The density, band gap and mean nearest-neighbour distance of crystals that contain sulfur from calculation

For each of 12 crystals that contain sulfur, the table gives the density, band gap and mean nearest-neighbour distance as calculated with MS2 in GPAW 26.7.0.

```
crystal,density (g/cm³),band gap (eV),mean nearest-neighbour distance (Å)
Pb2SeS (R-3m),7.96,0.35,2.998
LaCeTa2SeS (P4mm),8.47,0.00,2.796
ZrS2 (fluorite),4.23,0.17,2.706
Hg4TeSeS2 (Cm),7.71,0.00,2.618
ZrS (P4/nmm),5.75,0.00,2.613
MgS (rock salt),2.68,3.42,2.594
Li2ScAsS4 (C2/m),3.06,1.87,2.573
Mg4TeSeS2 (Cm),2.94,2.56,2.512
Li4SeS (P4/mmm),2.34,3.45,2.500
CuInS2 (P-4m2),4.74,0.17,2.360
Zn5HgS6 (Pm),4.83,1.63,2.349
Li4SO (P4/mmm),1.81,3.10,2.187
```

The largest mean nearest-neighbour distance in the table belongs to Pb2SeS (2.998 Å), the smallest to Li4SO (2.187 Å). Crystals with a higher density mostly have a larger mean nearest-neighbour distance as well. An exception to this is Zn5HgS6. Its density (4.83 g/cm³) is higher than that of MgS (2.68 g/cm³), yet its mean nearest-neighbour distance (2.349 Å) is smaller than the 2.594 Å of MgS.